## Calculated minimum direct gaps for crystals that contain tin

The numbers in this table are calculated, not measured: minimum direct gaps for 14 crystals that contain tin, from mBJ runs in VASP. The crystal structures were relaxed beforehand with r2SCAN. Mean atomic mass comes straight from the formula, not from the calculations.

```
crystal,mean atomic mass (u),minimum direct gap (eV)
Si4SnC5 (R3m),29,3.100
Si2GeSnO8 (Pm),31,4.090
K2SnF6 (Fm-3m),35,8.495
TiGe2SnO6 (Fm-3m),41,2.934
HfGe2SnO8 (I-4),48,4.257
Ba3Ti2SnO9 (Cmmm),51,3.172
ZnSnP2 (I-42d),62,1.635
Ba3HfSn2O9 (P4/mmm),65,3.428
ZnSnAs2 (I-42d),83,0.737
ZnAu2SnS4 (I-42m),88,0.151
SnSe2 (I-42d),92,2.066
ZnSnSb2 (I-42d),107,0.418
SnPb4S5 (Immm),111,0.805
Tl2SnI6 (Fm-3m),143,0.443
```

The minimum direct gap runs from 0.151 eV for ZnAu2SnS4 up to 8.495 eV for K2SnF6. There is a general tendency for a higher mean atomic mass to come with a smaller minimum direct gap. Not every pair follows it. For HfGe2SnO8 the mean atomic mass is 48 u and for Si4SnC5 it is 29 u, but the minimum direct gap of HfGe2SnO8 (4.257 eV) is larger than that of Si4SnC5 (3.100 eV). Likewise for Ba3HfSn2O9 and TiGe2SnO6: with 65 u against 41 u, Ba3HfSn2O9 has the higher mean atomic mass, yet Ba3HfSn2O9 is the one whose minimum direct gap is larger (3.428 eV vs. 2.934 eV). Down the group the minimum direct gap goes down step by step, as ZnSnP2 1.635 eV, ZnSnAs2 0.737 eV, ZnSnSb2 0.418 eV shows. On average, the minimum direct gap is 0.735 eV for the 4 crystals that contain zinc and 3.279 eV for the others.